This table collects calculated mean nearest-neighbour distance, formation energy and minimum direct gap for 12 crystals that contain aluminium. The method throughout is PBEsol, and the program is VASP.

<table>
<tr><th>crystal</th><th>mean nearest-neighbour distance (Å)</th><th>formation energy (eV/atom)</th><th>minimum direct gap (eV)</th></tr>
<tr><td>Al2In4Sb2AsP3 (Cm)</td><td>2.517</td><td>-0.206</td><td>0.2</td></tr>
<tr><td>AlGaIn2Te6 (P1)</td><td>2.639</td><td>-0.279</td><td>0.6</td></tr>
<tr><td>Al6Sb5As (Pm)</td><td>2.600</td><td>-0.147</td><td>0.7</td></tr>
<tr><td>Y2Al5N7 (R-3m)</td><td>2.121</td><td>-1.318</td><td>1.4</td></tr>
<tr><td>Al5InAg6O12 (P-31m)</td><td>1.976</td><td>-1.876</td><td>1.4</td></tr>
<tr><td>Al2Te3 (I4_1md)</td><td>2.606</td><td>-0.358</td><td>1.8</td></tr>
<tr><td>LaTiAlPbO6 (P4_2/mmc)</td><td>2.074</td><td>-2.898</td><td>2.3</td></tr>
<tr><td>Al2InN3 (I4/mmm)</td><td>2.021</td><td>-0.675</td><td>3.1</td></tr>
<tr><td>ScAlGa2O6 (P1)</td><td>1.857</td><td>-2.612</td><td>3.2</td></tr>
<tr><td>Zr2Al2O7 (C2/m)</td><td>1.816</td><td>-3.114</td><td>3.5</td></tr>
<tr><td>Al3B2N5 (R3m)</td><td>1.689</td><td>-1.117</td><td>3.8</td></tr>
<tr><td>YbLuAl2O6 (P-3m1)</td><td>1.922</td><td>-3.451</td><td>4.0</td></tr>
</table>

Broadly, the mean nearest-neighbour distance moves against the minimum direct gap: a larger minimum direct gap mostly goes with a smaller mean nearest-neighbour distance. Compare Al2Te3 with Al2In4Sb2AsP3: the minimum direct gap of Al2Te3 is larger (1.8 eV against 0.2 eV), while its mean nearest-neighbour distance is larger (2.606 Å against 2.517 Å). This runs against the tendency.